### Calculated elastic constant C44 and maximum zone-centre phonon frequency without LO shift for crystals that contain lead

This table holds elastic constant C44 and maximum zone-centre phonon frequency without LO shift for 12 crystals that contain lead. The values come from MACE-MPA-0 calculations run in MACE.

\begin{tabular}{lrrr}
\hline
crystal & structure & C44 (GPa) & max. phonon at Γ, no LO shift (cm⁻¹) \\
\hline
CaGe2PbO6 & Fm-3m & 134.36 & 721 \\
AlPb2SbO6 & P4/mmm & 99.23 & 706 \\
MnCo3Si3Pb & R3 & 52.62 & 360 \\
Zr3Hf2Pb5O15 & R3m & 43.38 & 747 \\
La2SnPbO6 & R-3 & 33.26 & 548 \\
Li3Pb & Fm-3m & 31.75 & 304 \\
MgPbO3 & cubic perovskite & 29.07 & 727 \\
ZnPbS2 & R-3m & 24.90 & 258 \\
SrSi2Pb2 & P-3m1 & 24.39 & 181 \\
CuPbS2 & P4/mmm & 22.68 & 259 \\
Ge3PbTeSe3 & P4/mmm & 14.90 & 149 \\
Ga4SiPb & R3m & 13.74 & 213 \\
\hline
\end{tabular}

No crystal here exceeds the maximum zone-centre phonon frequency without LO shift of Zr3Hf2Pb5O15, which is 747 cm⁻¹, and none falls below that of Ge3PbTeSe3, which is 149 cm⁻¹. There is a tendency for the elastic constant C44 to be higher in crystals whose maximum zone-centre phonon frequency without LO shift is higher.

Compare MgPbO3 with MnCo3Si3Pb. With 727 cm⁻¹, MgPbO3 has a higher maximum zone-centre phonon frequency without LO shift than MnCo3Si3Pb (360 cm⁻¹), and still its elastic constant C44 of 29.07 GPa is lower than that of MnCo3Si3Pb, which is 52.62 GPa. Of the crystals in the table, 5 contain oxygen. Their mean maximum zone-centre phonon frequency without LO shift is 690 cm⁻¹, and that of the others is 246 cm⁻¹. With a maximum zone-centre phonon frequency without LO shift of 721 cm⁻¹ for CaGe2PbO6 and 727 cm⁻¹ for MgPbO3, the two are close in maximum zone-centre phonon frequency without LO shift. Their elastic constants C44, 134.36 GPa and 29.07 GPa, are clearly apart.